Calculated estimated Vickers hardness and transverse speed of sound for crystals of space group Cm

Calculations with MACE-MPA-0 in MACE 0.3.16 give the estimated Vickers hardness and transverse speed of sound of the 15 crystals of space group Cm shown in the table.

<table>
<tr><th>crystal</th><th>estimated Vickers hardness (GPa)</th><th>transverse speed of sound (km/s)</th></tr>
<tr><td>B3AsP2</td><td>14.52</td><td>5.063</td></tr>
<tr><td>Al2Ga4P3N3</td><td>6.46</td><td>3.212</td></tr>
<tr><td>Al3In2As3P2</td><td>4.82</td><td>2.803</td></tr>
<tr><td>AlGaInAsP2</td><td>5.14</td><td>2.882</td></tr>
<tr><td>Al4Ga4As5PN2</td><td>5.11</td><td>2.780</td></tr>
<tr><td>B3AsPN</td><td>14.57</td><td>4.932</td></tr>
<tr><td>GaIn5As6</td><td>3.26</td><td>2.026</td></tr>
<tr><td>AlGa2InSb4</td><td>3.54</td><td>2.147</td></tr>
<tr><td>AlGa3In2As5P</td><td>4.33</td><td>2.441</td></tr>
<tr><td>Al3GaIn2N6</td><td>13.21</td><td>4.107</td></tr>
<tr><td>Al4As2PN</td><td>4.69</td><td>3.049</td></tr>
<tr><td>Ga6Sb5As</td><td>3.90</td><td>2.209</td></tr>
<tr><td>Al2Ga2InP5</td><td>6.13</td><td>3.401</td></tr>
<tr><td>Si3GeSn2</td><td>3.85</td><td>2.422</td></tr>
<tr><td>AlGa2BAs4</td><td>5.33</td><td>2.746</td></tr>
</table>

Reading down the estimated Vickers hardness column, the highest value is that of B3AsPN, 14.57 GPa, and the lowest value is that of GaIn5As6, 3.26 GPa. In general, the higher the transverse speed of sound, the higher the estimated Vickers hardness, although the trend is not strict. Compare Al4As2PN and AlGa2BAs4: the transverse speed of sound is 3.049 km/s for Al4As2PN and 2.746 km/s for AlGa2BAs4, so Al4As2PN has the higher transverse speed of sound. Its estimated Vickers hardness, however, is lower: 4.69 GPa against 5.33 GPa. The mean estimated Vickers hardness is 11.47 GPa over the 3 crystals that contain boron and 5.37 GPa over the rest.